Below are 13 films that contain beryllium. Their mean nearest-neighbour distance and minimum direct gap were computed at the r2SCAN level with VASP.

| crystal | crystal structure | film | mean nearest-neighbour distance (Å) | minimum direct gap (eV) |
|---|---|---|---|---|
| BeF2(10-11) | P6_222 | 13.3 Å | 1.51 | 6.957 |
| BeO(001) | P4_2/mnm | 13.4 Å | 1.59 | 6.238 |
| MgBeSe2(11-20) | P3m1 | 7.8 Å | 2.27 | 3.722 |
| Zn2BeS3(11-20) | P3m1 | 7.3 Å | 2.17 | 3.559 |
| BeSe(110) | zinc blende | 9.2 Å | 2.19 | 3.422 |
| BeS(110) | zinc blende | 5.2 Å | 2.04 | 3.044 |
| Be4CdSe2S3(11-20) | R3m | 5.4 Å | 2.12 | 2.933 |
| ZnBeCdSe3(11-20) | P3m1 | 7.9 Å | 2.34 | 2.437 |
| Zn2BeTeS2(010) | Imm2 | 3.9 Å | 2.22 | 2.378 |
| BeCd4Te3Se2(010) | Cm | 6.5 Å | 2.53 | 2.044 |
| ZnBeHgTe3(010) | Cm | 8.5 Å | 2.51 | 1.950 |
| MgBe2As2(11-20) | P-3m1 | 7.5 Å | 2.32 | 1.555 |
| BeSiAs2(110) | I-42d | 7.5 Å | 2.25 | 1.245 |

The minimum direct gap and the mean nearest-neighbour distance are roughly opposed here. A larger minimum direct gap generally comes with a smaller mean nearest-neighbour distance. MgBeSe2(11-20) and Be4CdSe2S3(11-20) run against this tendency. Although MgBeSe2(11-20) has the larger minimum direct gap (3.722 eV, compared with 2.933 eV for Be4CdSe2S3(11-20)), its mean nearest-neighbour distance of 2.27 Å is larger than the 2.12 Å of Be4CdSe2S3(11-20). Next, compare ZnBeCdSe3(11-20) with BeSiAs2(110). This comparison also goes against the tendency. The minimum direct gap is 2.437 eV for ZnBeCdSe3(11-20) and 1.245 eV for BeSiAs2(110), so the minimum direct gap of ZnBeCdSe3(11-20) is larger. The mean nearest-neighbour distance is 2.34 Å for ZnBeCdSe3(11-20) and 2.25 Å for BeSiAs2(110). Thus the mean nearest-neighbour distance of ZnBeCdSe3(11-20) is larger than that of BeSiAs2(110). The mean nearest-neighbour distance ranges from 1.51 Å for BeF2(10-11) to 2.53 Å for BeCd4Te3Se2(010). So BeCd4Te3Se2(010) has the largest value, and BeF2(10-11) has the smallest.